## Calculated Fermi velocity and lattice parameter a of crystals of the Cu3Au type

We calculated the Fermi velocity and lattice parameter a of 11 crystals of the Cu3Au type with PBEsol, using GPAW 26.7.0, and the results are given below.

| crystal | mean Fermi velocity (×10⁵ m/s) | a (Å) |
|---|---|---|
| GaFe3 | 2.614 | 3.618 |
| Ru3Ge | 2.495 | 3.790 |
| ZrIr3 | 5.238 | 3.929 |
| VAg3 | 3.557 | 4.045 |
| TaAg3 | 2.194 | 4.094 |
| NbAg3 | 1.849 | 4.103 |
| MgNb3 | 3.406 | 4.144 |
| MgGa3 | 12.318 | 4.156 |
| YGa3 | 7.597 | 4.209 |
| Mg3Al | 10.077 | 4.350 |
| ZnHg3 | 12.455 | 4.369 |

At the top of the range in lattice parameter a stood ZnHg3 with 4.369 Å, and at the bottom GaFe3 with 3.618 Å. A higher Fermi velocity tended to go with a larger lattice parameter a. A counterexample was GaFe3 compared with NbAg3. Its Fermi velocity of 2.614 ×10⁵ m/s exceeded the 1.849 ×10⁵ m/s of NbAg3, but its lattice parameter a of 3.618 Å was smaller than the 4.103 Å of NbAg3. Averaged over the 3 crystals that contain magnesium, the lattice parameter a was 4.217 Å, compared with 4.020 Å for the others. For VAg3 4.045 Å, NbAg3 4.103 Å, TaAg3 4.094 Å, the lattice parameter a did not follow the step down the group in a consistent way.